# Fluorine-doped crystals: substitution energy and maximum gap near the Fermi level

Using VASP 6.6.1 with PBE, we calculated the substitution energy and maximum gap near the Fermi level of 9 fluorine-doped crystals. Here are the numbers.

```
crystal    crystal structure                                                               defect  substitution energy (eV)  max. gap near the Fermi level (eV)
BaTi2PbO6               I4mm                                            F-doped, cell of 30 atoms                      -0.2                               2.036
Zn2GeSnO6                 R3                                            F-doped, cell of 40 atoms                      -0.1                               0.892
TaNbO5                  P2/m                                            F-doped, cell of 28 atoms                       0.0                               1.962
MgZn3O4                 P3m1                                            F-doped, cell of 32 atoms                       0.1                               0.897
SiPbO3      cubic perovskite                                            F-doped, cell of 40 atoms                       0.6                               1.061
ScTa2AlO8               Imm2                                            F-doped, cell of 36 atoms                       0.8                               2.743
YAuO2               P6_3/mmc  F-doped, −1.5% biaxial strain in the (0001) plane, cell of 32 atoms                       0.9                               1.328
Mg4ZnO5                 R-3m                                            F-doped, cell of 40 atoms                       1.1                               2.609
SnSiO4                  Cmmm                                            F-doped, cell of 24 atoms                       1.3                               0.964
```

We see no clear link between the substitution energy and the maximum gap near the Fermi level for these crystals. For the substitution energy, the range runs from -0.2 eV for F-doped BaTi2PbO6 up to 1.3 eV for F-doped SnSiO4.

All defects here are neutral. Their energies assume atoms are exchanged with the pure elements.